Elastic constant C33, elastic constant C12 and Poisson's ratio across crystals of space group I-42m

The table lists elastic constant C33, elastic constant C12 and Poisson's ratio for 14 crystals of space group I-42m, calculated with PET-OMat-S in UPET.

```
crystal     C33 (GPa)  C12 (GPa)  Poisson's ratio
Ga2FeSe4           52       32.0           0.2654
Zn2AlAgTe4         56       34.3           0.3089
CdCu2PbTe4         53       35.2           0.3559
In4As3P            75       38.1           0.2701
NaAlHg2S4          45       39.7           0.3655
CoCu2SiTe4         66       42.3           0.3391
Mn2GaAgSe4         59       44.3           0.3575
Li3BiO4            74       44.9           0.2704
MgCd2HgS4          67       46.0           0.3486
GaAgHg2S4          66       47.2           0.3507
GaCu2AgSe4         65       58.6           0.3995
TiCoCu2Se4         76       65.1           0.4155
BeCd3O4           133      100.4           0.3707
Mn2AlAgO4         113      103.9           0.3748
```

Of all entries, TiCoCu2Se4 shows the highest Poisson's ratio (0.4155) and Ga2FeSe4 the lowest (0.2654). As a rule, the elastic constant C12 is higher in crystals whose Poisson's ratio is higher. CdCu2PbTe4 and Li3BiO4 go against this tendency. CdCu2PbTe4 has the higher Poisson's ratio (0.3559 against 0.2704), yet its elastic constant C12 is lower: 35.2 GPa against 44.9 GPa.